# Crystals of three elements: calculated volume per atom and density

For 9 crystals of three elements, the table reports volume per atom and density as obtained from calculations with PET-MAD-S 1.6+D3(BJ). These calculations were carried out in UPET 0.3.1. The mean atomic mass is not a calculated result. It follows directly from the chemical formula.

| crystal | volume per atom (Å³) | density (g/cm³) | mean atomic mass (u) |
|---|---|---|---|
| AlB6N7 (Fmm2) | 9.435 | 2.39 | 13.56 |
| CaNb2O6 (Pbcn) | 12.356 | 4.81 | 35.76 |
| BaZrO3 (I4/mcm) | 14.711 | 6.24 | 55.31 |
| Zn3SeS2 (R3) | 20.292 | 4.63 | 56.54 |
| WTeS (P6_3mc) | 21.152 | 8.99 | 114.50 |
| TaNb3Bi4 (Pmm2) | 22.588 | 11.91 | 161.95 |
| ZnCd5S6 (R3) | 23.895 | 4.75 | 68.32 |
| HgCdSe2 (Cm) | 28.814 | 6.79 | 117.74 |
| Cd5Te4Se (I-4) | 33.237 | 5.75 | 115.14 |

In most cases, a higher mean atomic mass goes with a larger volume per atom. A counterexample is found in TaNb3Bi4 and Cd5Te4Se. With 161.95 u against 115.14 u, TaNb3Bi4 has the higher mean atomic mass. With 22.588 Å³ against 33.237 Å³, its volume per atom is still smaller than that of Cd5Te4Se. The mean atomic mass is almost identical for WTeS (114.50 u) and Cd5Te4Se (115.14 u). The volume per atom, by contrast, is 21.152 Å³ for WTeS and 33.237 Å³ for Cd5Te4Se.